## Mean nearest-neighbour distance and minimum optical phonon frequency in crystals that contain tungsten, calculated values

Calculated data: mean nearest-neighbour distance and minimum optical phonon frequency of 8 crystals that contain tungsten. Method: MACE-MPA-0. Program: MACE.

```
crystal            mean nearest-neighbour distance (Å)  min. optical phonon at Γ (cm⁻¹)
Ta3Al5W2 (P4/mmm)                                2.783                             40.0
W3SiGe5 (Fmm2)                                   2.652                             88.4
Co2WMo (Cmmm)                                    2.632                             61.5
ZrW2MoN2 (Amm2)                                  2.087                            -71.9
NbW3 (Cu3Au type)                                2.906                             52.1
NbW2C3 (P-3m1)                                   2.178                            -56.8
TaW2 (P-3m1)                                     2.776                            143.3
WMoN2 (P3m1)                                     1.979                             82.8
```

No clear trend connects mean nearest-neighbour distance with minimum optical phonon frequency for these crystals. TaW2 has the highest minimum optical phonon frequency in the table, 143.3 cm⁻¹. ZrW2MoN2 has the lowest minimum optical phonon frequency, -71.9 cm⁻¹. Compare Ta3Al5W2 with TaW2. Mean nearest-neighbour distance: 2.783 Å and 2.776 Å, nearly the same. Minimum optical phonon frequency: 40.0 cm⁻¹ and 143.3 cm⁻¹, clearly different.

Imaginary phonon frequencies are listed here as negative numbers. Any such entry shows that the structure is unstable in this form.